**Crystals of space group P2/m that contain oxygen and their volume per atom, density and band gap**

For this table we took 15 crystals of space group P2/m that contain oxygen and ran PBEsol calculations in SIESTA 5.4.2 to get their volume per atom, density and band gap. The mean atomic mass was simply worked out from each formula and was not part of the calculated results.

```
crystal     volume per atom (Å³)  mean atomic mass (u)  density (g/cm³)  band gap (eV)
Ti3SiO8                    9.735                    25              4.3            1.4
Nb2O5                     13.807                    38              4.6            1.5
ZrSi3O8                    9.065                    25              4.6            1.2
NbV3O8                    10.291                    31              5.0            0.0
Si3SnO8                    8.981                    28              5.1            2.6
Sr5SbP2O12                12.441                    41              5.4            0.0
Zr3GeO8                   12.017                    40              5.5            2.1
HfTi3O8                   10.852                    38              5.7            1.9
Zr2GeSnO8                 12.002                    42              5.8            1.5
ScInO3                    11.755                    42              5.9            1.3
Ti3WO8                    10.584                    38              6.0            0.0
HfV3O8                    10.369                    38              6.1            0.0
HfSi2GeO8                  9.432                    36              6.4            1.8
HfSn3O8                   12.532                    55              7.3            1.1
Ru3WO8                    10.603                    51              8.0            0.0
```

Crystals whose mean atomic mass was higher usually had a volume per atom that was larger as well, with some exceptions. Take Ru3WO8 and Nb2O5. Ru3WO8 had a higher mean atomic mass (51 u vs. 38 u) but a smaller volume per atom (10.603 Å³ vs. 13.807 Å³), which went against the trend. The 4 crystals that contain silicon had a mean volume per atom of 9.303 Å³, compared with 11.568 Å³ for the others.

The calculations said nothing about whether all of these crystals can be made. A few of them exist only on paper.